Calculated ionisation energy and minimum direct gap of films that contain indium

Calculated values of ionisation energy and minimum direct gap are reported here for 9 films that contain indium. All calculations used r2SCAN+rVV10 as implemented in VASP. Structures used here come from an earlier relaxation with PBE.

```
crystal              crystal structure                    film  ionisation energy (eV)  minimum direct gap (eV)
In3SbP2(010)                      Imm2                  13.1 Å                    4.82                     0.65
Al4InAs2P3(11-20)                  R3m                   6.0 Å                    5.68                     0.73
InSb(11-20)                   wurtzite                  11.7 Å                    4.92                     0.95
GaInSb2(11-20)                    P3m1                   9.1 Å                    4.99                     1.23
Al5Ga3In2N10(11-20)                  –  8 Å, In at the surface                    5.36                     1.65
ZnAlInS4(11-20)                    R3m                   9.9 Å                    6.01                     1.69
In2O3(0001)                       R-3c                   9.8 Å                    6.69                     1.80
In2Se3(110)                       Imm2                   3.9 Å                    6.00                     2.13
LiInSe2(010)                    Pna2_1                   4.3 Å                    6.43                     2.62
```

Crystals with a larger minimum direct gap tend to have a higher ionisation energy as well. Compared with Al4InAs2P3(11-20), GaInSb2(11-20) has a larger minimum direct gap (1.23 eV against 0.73 eV) but a lower ionisation energy (4.99 eV against 5.68 eV), contrary to the tendency. Mean ionisation energy: 4.91 eV for the 3 crystals that contain antimony, 6.03 eV for the remaining ones. The highest ionisation energy in the table belongs to In2O3(0001) (6.69 eV), the lowest to In3SbP2(010) (4.82 eV).